The table below lists the electronic permittivity, band gap and birefringence of 6 crystals of two elements, calculated with AK13 in VASP. These calculations start from structures that had already been relaxed with r2SCAN.

| crystal | electronic relative permittivity | band gap (eV) | birefringence, extraordinary less ordinary index |
|---|---|---|---|
| ZrO2 (P4_2/nmc) | 5.141 | 4.5 | -0.1429 |
| HfO2 (P4_2/nmc) | 4.575 | 5.4 | -0.1035 |
| SiC (zinc blende) | 6.386 | 2.2 | 0.0000 |
| AlAs (zinc blende) | 7.357 | 2.8 | 0.0000 |
| ZnS (zinc blende) | 4.798 | 3.7 | 0.0000 |
| ZnS (P6_3mc) | 4.784 | 3.7 | 0.0075 |

Crystals with a larger band gap generally have a lower electronic permittivity, although the trend is not without exceptions. ZrO2 and ZnS (P6_3mc) go against this tendency. ZrO2 has the larger band gap (4.5 eV against 3.7 eV), yet its electronic permittivity is higher (5.141 against 4.784). In terms of band gap, the extremes are HfO2 (5.4 eV) and SiC (2.2 eV).